## Effective electron mass and minimum direct gap of crystals that contain calcium

The table gives effective electron mass and minimum direct gap for 9 crystals that contain calcium, calculated with WC in GPAW. Before these calculations, all structures had been relaxed with PBEsol. The mean atomic masses are fixed by the formulas and were not calculated.

\begin{tabular}{lrrrr}
\hline
crystal & structure & electron mass (mₑ) & minimum direct gap (eV) & mean atomic mass (u) \\
\hline
CaHf2PbO6 & P4/mmm & 0.63 & 3.4 & 70 \\
CaSnPbCl6 & P312 & 0.79 & 2.9 & 64 \\
Ba2CaWO6 & I4/m & 0.83 & 2.9 & 59 \\
Ca2HfPbO6 & I4/m & 0.42 & 2.3 & 56 \\
SrCaO2 & P-6m2 & 0.76 & 3.3 & 40 \\
Ca2TiSnO6 & P4mm & 0.68 & 2.6 & 34 \\
CaZrAl2O6 & R32 & 1.81 & 3.7 & 28 \\
CaC2 & I4/mmm & 0.43 & 2.2 & 21 \\
CaBe2N2 & P-3m1 & 0.64 & 2.8 & 17 \\
\hline
\end{tabular}

Minimum direct gap ranges from 2.2 eV for CaC2 to 3.7 eV for CaZrAl2O6. Minimum direct gap and effective electron mass tend to rise together in this table. The tendency fails for CaHf2PbO6 and CaSnPbCl6: minimum direct gap 3.4 eV against 2.9 eV, effective electron mass 0.63 mₑ against 0.79 mₑ. The crystal with the larger minimum direct gap, CaHf2PbO6, has the smaller effective electron mass.